Computed data for films with (100) faces: work function, mean nearest-neighbour distance and density of states near the Fermi level

We calculated the work function, mean nearest-neighbour distance and density of states near the Fermi level of 8 films with (100) faces with LDA in SIESTA. The table collects the results.

| crystal | crystal structure | film | work function (eV) | mean nearest-neighbour distance (Å) | DOS within 0.2 eV of the Fermi level (states/eV per atom) |
|---|---|---|---|---|---|
| Cu3Sb(100) | – | 9 Å, Cu at the surface | 4.57 | 2.518 | 0.264 |
| LiAl3(100) | – | 10 Å, Al at the surface | 3.89 | 2.784 | 0.391 |
| NiGe(100) | Pnma | 5.3 Å | 4.64 | 2.315 | 0.527 |
| BaNiS2(100) | P4/nmm | 10.8 Å | 3.96 | 2.428 | 0.539 |
| IrO2(100) | – | 9 Å, O at the surface | 6.53 | 1.935 | 0.660 |
| IrRuO4(100) | P-42_1m | 8.9 Å | 5.85 | 1.916 | 0.785 |
| TiGaSb(100) | Fdd2 | 5.3 Å | 4.53 | 2.588 | 0.803 |
| TiMo(100) | Cmmm | 7.9 Å | 3.26 | 2.548 | 1.163 |

As a tendency, a smaller work function is found together with a larger mean nearest-neighbour distance. Cu3Sb(100) runs against this tendency: its mean nearest-neighbour distance is larger than that of BaNiS2(100) (2.518 Å vs. 2.428 Å), but its work function is larger (4.57 eV vs. 3.96 eV). Nearly equal mean nearest-neighbour distance does not imply similar work function: Cu3Sb(100) and TiMo(100) have 2.518 Å and 2.548 Å, but 4.57 eV and 3.26 eV.